The table below lists the mean nearest-neighbour distance, Young's modulus, Poisson's ratio and Debye temperature of 18 crystals of space group R3m that contain carbon, all calculated with PET-OMAD-S in UPET 0.3.1.

```
crystal	mean nearest-neighbour distance (Å)	Young's modulus (GPa)	Poisson's ratio	elastic Debye temperature (K)
Zr3HfC3N	2.2960	379	0.2212	611
Si4Ge4SnC	2.2738	93	0.2999	349
Zr3CN	2.2594	214	0.2685	478
ZrHfC	2.2567	106	0.3559	268
Si5Ge4C	2.2385	122	0.2658	440
VWAsC	2.2059	188	0.3496	368
ZrMoCN	2.1984	367	0.2644	632
Nb3VC2N2	2.1482	333	0.3068	623
NbVBC	2.1376	385	0.2510	728
TiWCN	2.1147	422	0.2588	607
TaVMoC2	2.1004	287	0.3143	482
TiTaVC2	2.0997	295	0.2629	534
Ti2Mo2CN3	2.0982	352	0.2936	672
HfTaC2	2.0747	163	0.3563	322
MoSiC2	1.9209	225	0.3282	583
Si3SnC4	1.9082	327	0.2056	800
Si7GeC8	1.8912	400	0.1805	1026
LiCSN	1.4790	19	0.3008	288
```

The Young's modulus is highest for TiWCN, at 422 GPa, and lowest for LiCSN, at 19 GPa. In most cases, the crystal with the higher Young's modulus also has the higher Debye temperature. TiWCN and Si3SnC4 go against this. The Young's modulus is higher for TiWCN (422 GPa) than for Si3SnC4 (327 GPa), whereas the Debye temperature of TiWCN, 607 K, is lower than that of Si3SnC4, 800 K.